VASP calculations at the PBEsol level gave the mean nearest-neighbour distance, surface energy and work function of the 9 films that contain bismuth listed here.

| crystal | crystal structure | film | mean nearest-neighbour distance (Å) | surface energy (J/m²) | work function (eV) |
|---|---|---|---|---|---|
| BiSb3Te6(010) | Cm | 6.4 Å | 2.8466 | 0.41 | 4.644 |
| HoBi(001) | rock salt | 6.3 Å | 3.1582 | 0.60 | 4.611 |
| NiBi(11-20) | NiAs type | 6.2 Å | 2.6138 | 1.01 | 4.415 |
| PdBi(11-20) | NiAs type | 10.7 Å | 2.7617 | 0.85 | 4.361 |
| Pd2PtBi3(11-20) | R-3c | 7.4 Å | 2.7628 | 0.78 | 4.338 |
| Ga2AuBi3(11-20) | P6/mmm | 5.4 Å | 2.7945 | 0.36 | 3.991 |
| InAgBi(100) | Imm2 | 4.8 Å | 2.9670 | 0.53 | 3.976 |
| PbBi(010) | P2_1/m | 4.5 Å | 3.1295 | 0.30 | 3.848 |
| La2BiO2(101) | I4/mmm | 7.7 Å | 2.4634 | 0.83 | 2.161 |

As a rule, a larger mean nearest-neighbour distance goes with a lower surface energy in this table. One exception: HoBi(001) has a larger mean nearest-neighbour distance than Ga2AuBi3(11-20) (3.1582 Å against 2.7945 Å), while its surface energy is higher (0.60 J/m² against 0.36 J/m²). The mean nearest-neighbour distance ranges from 2.4634 Å for La2BiO2(101) to 3.1582 Å for HoBi(001).